## The mean nearest-neighbour distance, Drude plasma energy, c-axis product of resistivity and mean free path and c-axis phonon-limited resistivity at 300 K of crystals that contain zinc from calculation

The table below lists the mean nearest-neighbour distance, Drude plasma energy, c-axis product of resistivity and mean free path and c-axis phonon-limited resistivity at 300 K of 11 crystals that contain zinc, all calculated with r2SCAN in the unnamed code.

| crystal | structure | mean nearest-neighbour distance (Å) | Drude plasma energy (eV) | c-axis product of resistivity and mean free path (×10⁻¹⁶ Ω m²) | c-axis phonon-limited resistivity at 300 K (μΩ cm) |
|---|---|---|---|---|---|
| ZnCu | NiAs type | 2.58 | 9.195 | 7.68 | 3 |
| SrZn5 | P6/mmm | 2.72 | 6.014 | 11.07 | 11 |
| ZnPt | WC type | 2.63 | 7.837 | 7.26 | 5 |
| ZnNiCu2 | P4/mmm | 2.51 | 5.975 | 18.77 | 7 |
| Y3Zn2Cu | P4/mmm | 3.04 | 3.898 | 16.64 | 58 |
| Ti3Zn2W | P4/mmm | 2.72 | 3.445 | 36.93 | 87 |
| LaZnSi | P6_3/mmc | 2.71 | 3.425 | 21.99 | 82 |
| Zn3Pt | P-6m2 | 2.65 | 7.091 | 9.33 | 8 |
| ZnPd | P4/mmm | 2.64 | 7.396 | 7.36 | 3 |
| Y3Zn2Pd | P4/mmm | 3.05 | 3.973 | 21.18 | 54 |
| Y3Mg2Zn | P-3m1 | 3.19 | 3.579 | 13.74 | 55 |

If we separate out the 3 crystals that contain yttrium, their c-axis phonon-limited resistivity at 300 K averages 56 μΩ cm, against 26 μΩ cm for the others. The c-axis phonon-limited resistivity at 300 K runs against the Drude plasma energy here. In most pairs of crystals, the one with the higher Drude plasma energy has the lower c-axis phonon-limited resistivity at 300 K. Look at SrZn5 and ZnNiCu2 to see that the rule is not strict: SrZn5 has a higher Drude plasma energy (6.014 eV against 5.975 eV), but a higher c-axis phonon-limited resistivity at 300 K (11 μΩ cm against 7 μΩ cm).